Calculated values of the longitudinal speed of sound, shear modulus and volume per atom for 16 crystals that contain zinc are summarized below. The calculations used PET-MAD-S 1.6+D3(BJ) as implemented in UPET.

```
crystal	structure	longitudinal speed of sound (km/s)	shear modulus (GPa)	volume per atom (Å³)
MgZnCd2Te4	I-4	3.4	15.4	32.4
ZnHg3SeS3	Pm	3.4	16.0	24.8
Zn2CdHgSe4	R3m	3.6	19.6	25.5
Zn2CdHgS4	R3m	4.2	20.1	22.2
Zn2Cd2SeS3	Pmm2	4.4	22.1	22.7
Zn3HgTe2Se2	Pmm2	3.6	22.7	26.7
Zn3HgSe2S2	Pmm2	4.1	23.1	22.3
Zn2TeSe	R3m	4.0	26.5	25.1
Zn2Cd2SiGeS8	C2/m	5.2	26.5	19.5
Zn5Te3Se2	R3m	4.0	27.0	25.7
BaZnAsF	P4/nmm	4.0	31.3	21.1
Zn2GaCuS4	I-42m	5.3	32.7	18.8
ZnO	P4_2/mnm	5.8	33.0	12.2
BaZnPF	P4/nmm	4.5	35.2	19.9
ZnO	zinc blende	5.9	38.3	11.7
ZnS	P6_222	5.7	43.4	17.4
```

The values of the shear modulus span a range between MgZnCd2Te4, at 15.4 GPa, and ZnS, at 43.4 GPa. The shear modulus and the longitudinal speed of sound broadly rise together: a higher shear modulus usually goes with a higher longitudinal speed of sound. An example that departs from the trend is Zn5Te3Se2. Its shear modulus of 27.0 GPa lies above the 22.1 GPa of Zn2Cd2SeS3, yet its longitudinal speed of sound is lower: 4.0 km/s against 4.4 km/s.

It should be kept in mind that these calculations do not establish whether every crystal listed can be made. Some exist only on paper.